**Worked example: transverse speed of sound and Poisson's ratio of crystals that contain carbon**

The values in the table are not measured but calculated: transverse speed of sound and Poisson's ratio for 14 crystals that contain carbon, obtained with PET-OMat-S in UPET.

\begin{tabular}{lrr}
\hline
crystal & transverse speed of sound (km/s) & Poisson's ratio \\
\hline
Si8GeSnC2 (Cm) & 3.860 & 0.26 \\
SiCN2 (Pmn2\_1) & 7.235 & 0.22 \\
VInGeC (R3m) & 1.298 & 0.44 \\
TiIn3C3 (P6\_3/mmc) & 2.120 & 0.36 \\
HfSiC2 (Pm) & 2.479 & 0.36 \\
Si2Ge2SnC (Imm2) & 3.420 & 0.23 \\
Ge7C (P3m1) & 2.904 & 0.23 \\
Fe8CN (Fm-3m) & 2.455 & 0.37 \\
TaNb7C2N2 (Pm) & 3.199 & 0.32 \\
TiNbAsC (R3m) & 3.379 & 0.31 \\
Nb5CN4 (I4/m) & 3.852 & 0.32 \\
Hf3C2N (Immm) & 3.713 & 0.21 \\
Cr2Cu2C (P4/mmm) & 3.487 & 0.25 \\
ZrNb2CN2 (P3m1) & 4.204 & 0.28 \\
\hline
\end{tabular}

In this set, no crystal has a transverse speed of sound above that of SiCN2 (7.235 km/s), and none has one below that of VInGeC (1.298 km/s). Crystals with a higher Poisson's ratio mostly have a lower transverse speed of sound. Not every pair follows this. Although Nb5CN4 has a higher Poisson's ratio than Ge7C (0.32 against 0.23), its transverse speed of sound is higher (3.852 km/s against 2.904 km/s). The 6 crystals that contain nitrogen have a mean transverse speed of sound of 4.110 km/s. The others have a mean of 2.868 km/s.